Calculated bulk modulus and minimum optical phonon frequency of crystals of space group Pmm2

The data set covers 12 crystals of space group Pmm2. For each of them the table gives the bulk modulus and minimum optical phonon frequency, calculated with PET-MAD-S 1.6 in UPET.

| crystal | bulk modulus (GPa) | min. optical phonon at Γ (cm⁻¹) |
|---|---|---|
| BaLaAl2Ge2 | 57.3 | 33.12 |
| Mg4PTe2Br | 29.5 | 38.60 |
| KLaAl2Ge2 | 55.8 | 60.53 |
| ZnAg6Sn | 79.3 | 63.09 |
| Ti2V2Si3Ge | 129.9 | 106.76 |
| TiWGe2 | 149.0 | 124.91 |
| ZrWC2 | 258.0 | 132.47 |
| NbW3C2N2 | 299.3 | 141.94 |
| HfNb3N4 | 233.9 | 154.58 |
| TiWSi2 | 178.3 | 176.13 |
| TiWC2 | 271.9 | 189.28 |
| NbV3C2N2 | 279.7 | 228.90 |

The bulk modulus ranges from 29.5 GPa for Mg4PTe2Br up to 299.3 GPa for NbW3C2N2. Crystals with a higher bulk modulus mostly have a higher minimum optical phonon frequency as well. Compare ZrWC2 with TiWSi2. With 258.0 GPa against 178.3 GPa, ZrWC2 has a higher bulk modulus, yet its minimum optical phonon frequency of 132.47 cm⁻¹ is lower than the 176.13 cm⁻¹ of TiWSi2. Not every crystal here is known to be makeable. The calculations do not settle this, and some of the structures exist only on paper.